Calculated volume per atom and Debye temperature of crystals of three elements

I ran PET-OMAD-S+D3(BJ) calculations in UPET 0.3.1 for 6 crystals of three elements, and the table below gives the volume per atom and Debye temperature that came out of them.

| crystal | structure | volume per atom (Å³) | elastic Debye temperature (K) |
|---|---|---|---|
| Mg2SeS | P-4m2 | 23.5 | 253.8 |
| TaNb3P4 | Cc | 15.0 | 484.6 |
| Si2GeS6 | C2 | 20.4 | 285.8 |
| ZnCdTe2 | P3m1 | 29.9 | 185.3 |
| AlIn3N4 | Pmm2 | 13.8 | 426.7 |
| Mg3Te2Se | P3m1 | 29.6 | 171.2 |

Of all the crystals in the table, TaNb3P4 has the highest Debye temperature, at 484.6 K, while Mg3Te2Se has the lowest, at 171.2 K. The Debye temperature tends to move opposite to the volume per atom, in the sense that crystals whose volume per atom is larger mostly have a lower Debye temperature. An example that does not follow the pattern is TaNb3P4, whose volume per atom of 15.0 Å³ exceeds the 13.8 Å³ of AlIn3N4, while the Debye temperature of TaNb3P4 (484.6 K) is higher than that of AlIn3N4 (426.7 K).